The table below lists the mean nearest-neighbour distance, minimum direct gap and lattice parameter b of 7 crystals of space group P2/m, all calculated with vdW-DF-cx in SIESTA 5.4.2.

| crystal | mean nearest-neighbour distance (Å) | minimum direct gap (eV) | b (Å) |
|---|---|---|---|
| TaVO5 | 1.836 | 1.041 | 3.6657 |
| HfPtS4 | 2.450 | 0.841 | 3.5900 |
| SnSeS | 2.668 | 0.728 | 3.7963 |
| ZrPtS4 | 2.460 | 0.727 | 3.6086 |
| HfSeS | 2.581 | 0.672 | 3.6610 |
| Pb8SeS7 | 2.981 | 0.396 | 4.2323 |
| BiSbTe3 | 3.072 | 0.177 | 4.3423 |

In general, the mean nearest-neighbour distance is smaller where the minimum direct gap is larger, with some exceptions. A case that does not fit is that of SnSeS and ZrPtS4. The minimum direct gap is 0.728 eV for SnSeS and 0.727 eV for ZrPtS4, and the mean nearest-neighbour distance is 2.668 Å and 2.460 Å, so the crystal with the larger minimum direct gap here has the larger mean nearest-neighbour distance. The largest minimum direct gap in the table belongs to TaVO5 (1.041 eV), while BiSbTe3 has the smallest (0.177 eV).